Here we collect the density of states near the Fermi level and Fermi velocity of 8 crystals of space group R3m. The values come from calculations with PBE, run in SIESTA 5.4.2. A separate relaxation with PBEsol gave the crystal structures used here. The mean atomic mass is set by the formula of each crystal. The calculations do not affect it.

```
crystal   mean atomic mass (u)  DOS within 0.2 eV of the Fermi level (states/eV per atom)  mean Fermi velocity (×10⁵ m/s)
HfTaCN                      96                                                        0.3                            7.99
ZrTaCN                      75                                                        0.3                            7.79
TiTaCN                      64                                                        0.3                            6.86
TiNbCN                      42                                                        0.3                            6.50
TaVCN                       64                                                        0.4                            4.75
HfVCN                       64                                                        0.4                            4.10
CrCdTeSe                    93                                                        0.5                            3.13
CoCuTeSe                    82                                                        0.7                            3.55
```

- The Fermi velocity and the density of states near the Fermi level tend to move in opposite directions. A higher Fermi velocity usually goes with a lower density of states near the Fermi level.
- An exception is CoCuTeSe. Its Fermi velocity of 3.55 ×10⁵ m/s is higher than the 3.13 ×10⁵ m/s of CrCdTeSe. Its density of states near the Fermi level of 0.7 states/eV per atom is higher than the 0.5 states/eV per atom of CrCdTeSe.
- The series TiTaCN 6.86 ×10⁵ m/s, ZrTaCN 7.79 ×10⁵ m/s, HfTaCN 7.99 ×10⁵ m/s changes one element down a group. Its Fermi velocity goes up at each step.